# Computed band gaps of crystals that contain aluminium

I computed band gaps for 12 crystals that contain aluminium with HSE06@PBE, using GPAW. The results are in the table. Structural relaxation was done separately, with r2SCAN. The mean atomic mass column comes straight from the formula.

```
crystal      structure  band gap (eV)  mean atomic mass (u)
AlB2N3          Cmc2_1           5.82                  15.1
GaAl3N4           P3m1           4.72                  25.8
Zn2AlGa3O8        R-3m           4.66                  35.4
TaNbAl2O8         Cmmm           3.55                  38.0
ZnAl4CdSe8          C2           3.05                  65.5
Al3GaAs2P2          Pm           2.13                  45.3
AlGa2As3            Pm           1.66                  65.2
Al3In3As5P          Cm           1.40                  69.2
AlIn2As2P         Imm2           1.26                  72.9
AlGaIn6N8           Cm           1.24                  56.1
Al3In3Sb5As       Pmm2           0.93                  92.4
AlGa3Sb4          Amm2           0.80                  90.4
```

The band gap ranges from 0.80 eV for AlGa3Sb4 to 5.82 eV for AlB2N3. The band gap and the mean atomic mass tend to move in opposite directions here. One exception: ZnAl4CdSe8 has a larger band gap than AlGaIn6N8, 3.05 eV against 1.24 eV, but its mean atomic mass is higher, 65.5 u against 56.1 u. Averaged over the 4 crystals that contain indium, the band gap is 1.21 eV. For the others it is 3.30 eV.